## Density of states near the Fermi level and formation energy in a set of crystals that contain nickel

The density of states near the Fermi level and formation energy shown here for 11 crystals that contain nickel were obtained by calculation, with PBE as the method and GPAW 26.7.0 as the program.

| crystal | DOS within 0.2 eV of the Fermi level (states/eV per atom) | formation energy (eV/atom) |
|---|---|---|
| ZnCdFeNi (Pmm2) | 0.6 | 0.1494 |
| CoNiCuPt (P4mm) | 1.0 | 0.0240 |
| Fe2Co3Ni2Pd (Pmm2) | 0.8 | -0.0236 |
| CoNi2Pt (P2/m) | 1.3 | -0.0256 |
| AlNi2W (Heusler) | 0.7 | -0.1566 |
| Ni6SiGeSn (P-6) | 0.3 | -0.3080 |
| Ni4SiGe (P-6m2) | 0.6 | -0.3718 |
| ZrNiGe2 (Pmn2_1) | 0.4 | -0.4567 |
| LiAl2Ni (Heusler) | 0.3 | -0.4676 |
| Ni3IrSi2 (P-3m1) | 0.4 | -0.4883 |
| Al2NiPd (P2_1/m) | 0.3 | -0.6926 |

If we separate out the 3 crystals that contain cobalt, their mean density of states near the Fermi level is 1.0 states/eV per atom, against 0.5 states/eV per atom for the rest. If we compare the formation energy with the density of states near the Fermi level, we find that the two rise together for the most part. The tendency does not always hold. For ZnCdFeNi the formation energy is 0.1494 eV/atom, for CoNi2Pt it is -0.0256 eV/atom. The density of states near the Fermi level of ZnCdFeNi is 0.6 states/eV per atom, which is lower than the 1.3 states/eV per atom of CoNi2Pt.